Calculated band gap, volume per atom and formation energy of crystals that contain sodium

The values in the table are not measured but calculated: band gap, volume per atom and formation energy for 11 crystals that contain sodium, obtained with LDA in Quantum ESPRESSO.

| crystal | band gap (eV) | volume per atom (Å³) | formation energy (eV/atom) |
|---|---|---|---|
| CsNa2 (P6_3/mmc) | 0.0 | 48.505 | -0.020 |
| NaGaTe2 (I4/mcm) | 0.0 | 26.528 | -0.566 |
| Na2Hg2CS (P-6m2) | 0.0 | 19.691 | 0.417 |
| NaGaSi (P4/nmm) | 0.0 | 19.769 | -0.048 |
| NaAg3S2 (Fd-3m) | 1.0 | 18.116 | -0.374 |
| NaLi2As (Heusler) | 1.0 | 15.409 | -0.651 |
| NaGaSe2 (I4/mcm) | 1.5 | 21.386 | -0.832 |
| NaTaO3 (Fd-3m) | 2.6 | 13.732 | -2.851 |
| NaF (P6_3/mmc) | 5.5 | 14.081 | -2.805 |
| NaYF4 (R-3m) | 6.8 | 12.944 | -3.875 |
| Cs2NaScF6 (Fm-3m) | 7.1 | 15.816 | -3.546 |

Looking down the volume per atom column, the largest value belongs to CsNa2 (48.505 Å³) and the smallest to NaYF4 (12.944 Å³). If we order the crystals by band gap, the volume per atom mostly falls along the list. Not every pair follows this. Although Cs2NaScF6 has a larger band gap than NaTaO3 (7.1 eV against 2.6 eV), its volume per atom is larger (15.816 Å³ against 13.732 Å³). Another exception is found when we compare NaGaSe2 with Na2Hg2CS. The band gap of NaGaSe2 is larger, 1.5 eV against 0.0 eV, but its volume per atom is larger: 21.386 Å³ for NaGaSe2 and 19.691 Å³ for Na2Hg2CS. As a rule, LDA underestimates band gaps compared with measurement.